We calculated the effective hole mass and mean nearest-neighbour distance of 12 crystals that contain lithium with r2SCAN, using GPAW. The results are listed below.

| crystal | structure | hole mass (mₑ) | mean nearest-neighbour distance (Å) |
|---|---|---|---|
| LiCoO2 | R-3m | 3.677 | 1.97 |
| CsLi3S2 | P-3m1 | 2.685 | 2.50 |
| Li2GeN2 | I4/mmm | 1.117 | 1.86 |
| Li2AgPSe4 | I-42m | 0.972 | 2.36 |
| Li2SeS | P6_3mc | 0.828 | 2.47 |
| LiAlSe2 | Pna2_1 | 0.756 | 2.43 |
| LiAlSe2 | R3m | 0.730 | 2.36 |
| Li8I7Cl | Fm-3m | 0.719 | 2.92 |
| Li3Sb | P6_3/mmc | 0.460 | 2.71 |
| Li2Cu2TeSe | P4mm | 0.372 | 2.63 |
| Li6SbAs | P4/mmm | 0.328 | 2.73 |
| CsLiAu2Cl6 | I-4m2 | 0.173 | 2.62 |

There is a tendency for the effective hole mass to be smaller when the mean nearest-neighbour distance is larger. Li8I7Cl and CsLiAu2Cl6 go against this tendency. Li8I7Cl has the larger mean nearest-neighbour distance (2.92 Å against 2.62 Å), yet its effective hole mass is larger: 0.719 mₑ against 0.173 mₑ.

Similar mean nearest-neighbour distances do not guarantee similar effective hole masses: CsLi3S2 has 2.50 Å and 2.685 mₑ, Li2SeS has 2.47 Å and 0.828 mₑ. Of all entries, LiCoO2 has the largest effective hole mass (3.677 mₑ) and CsLiAu2Cl6 the smallest effective hole mass (0.173 mₑ).